Calculations with PBEsol in VASP 6.6.1 were carried out for 14 crystals of space group Pm-3m. The table gives the resulting shear modulus and density. The mean atomic mass is not a product of the calculations. It is fixed by the chemical formula.

| crystal | shear modulus (GPa) | density (g/cm³) | mean atomic mass (u) |
|---|---|---|---|
| RbK3I4 | 6 | 3.30 | 88.80 |
| Cs4H3F | 9 | 3.96 | 69.21 |
| Na4Br3F | 14 | 3.09 | 43.83 |
| CsNa3F4 | 17 | 3.19 | 34.73 |
| Sr3PbTe4 | 21 | 5.71 | 122.56 |
| Ca3SnSe4 | 31 | 4.49 | 69.35 |
| Al4As3P | 32 | 4.29 | 45.46 |
| La4SeS3 | 42 | 6.03 | 91.35 |
| La3YAs4 | 44 | 6.10 | 100.67 |
| Y3MgO | 50 | 4.68 | 61.40 |
| Mg3ZnS4 | 54 | 3.26 | 33.32 |
| NbCo2Ag | 56 | 9.80 | 79.66 |
| CeRh3B | 62 | 10.47 | 91.93 |
| AlIn3N4 | 118 | 7.59 | 53.43 |

A higher shear modulus generally goes together with a higher density in this table. Mg3ZnS4 and Sr3PbTe4 run against this tendency. Mg3ZnS4 has the higher shear modulus of the two (54 GPa against 21 GPa), yet its density is lower (3.26 g/cm³ against 5.71 g/cm³).